## Calculated gap between filled and empty levels, outward shift of the neighbours, maximum shift of a host atom and defect formation energy of point defects in crystals that contain sulfur

The following table holds calculated gap between filled and empty levels, outward shift of the neighbours, maximum shift of a host atom and defect formation energy for 9 point defects in crystals that contain sulfur. The calculations used r2SCAN and were run in VASP.

<table>
<tr><th>crystal</th><th>crystal structure</th><th>defect</th><th>gap between filled and empty levels (eV)</th><th>mean outward shift of neighbours (Å)</th><th>max. shift of a host atom (Å)</th><th>defect formation energy (eV)</th></tr>
<tr><td>SnSeS</td><td>Imma</td><td>Sn-on-Se antisite, cell of 24 atoms</td><td>0.00</td><td>0.004</td><td>0.52</td><td>1.6</td></tr>
<tr><td>Mg2SnS3</td><td>Immm</td><td>S vacancy (site 1 of 2), cell of 29 atoms</td><td>0.65</td><td>0.034</td><td>0.41</td><td>3.1</td></tr>
<tr><td>MgZn2S3</td><td>I-4m2</td><td>Zn-on-Mg antisite, cell of 30 atoms</td><td>2.95</td><td>-0.078</td><td>0.08</td><td>1.3</td></tr>
<tr><td>MgSc2S4</td><td>spinel</td><td>Mg-on-S antisite, cell of 28 atoms</td><td>0.00</td><td>0.562</td><td>1.97</td><td>5.0</td></tr>
<tr><td>MgSn2Se2S</td><td>P-3m1</td><td>S vacancy, cell of 23 atoms</td><td>0.45</td><td>-0.091</td><td>0.09</td><td>2.2</td></tr>
<tr><td>PtSnSeS3</td><td>Ima2</td><td>S-on-Pt antisite, cell of 24 atoms</td><td>0.72</td><td>0.084</td><td>0.17</td><td>3.2</td></tr>
<tr><td>Cd3Hg3Se4S2</td><td>P3m1</td><td>Hg vacancy (site 2 of 3), cell of 35 atoms</td><td>0.00</td><td>-0.237</td><td>0.25</td><td>2.2</td></tr>
<tr><td>ReSeS</td><td>F-43m</td><td>S-on-Se antisite, cell of 24 atoms</td><td>0.60</td><td>-0.028</td><td>0.03</td><td>-0.1</td></tr>
<tr><td>Mg4CdS5</td><td>R3m</td><td>Mg vacancy (site 2 of 4), cell of 29 atoms</td><td>0.00</td><td>0.093</td><td>0.11</td><td>6.7</td></tr>
</table>

Crystals with a higher defect formation energy tend to have a larger outward shift of the neighbours as well, though not without exception. The Hg vacancy in Cd3Hg3Se4S2 and the S-on-Se antisite in ReSeS go against this tendency: the Hg vacancy in Cd3Hg3Se4S2 has the higher defect formation energy of the two (2.2 eV against -0.1 eV), yet its outward shift of the neighbours, -0.237 Å, is smaller than that of the S-on-Se antisite in ReSeS, -0.028 Å. The defects carry no charge, and atoms removed or added are exchanged with the pure elements.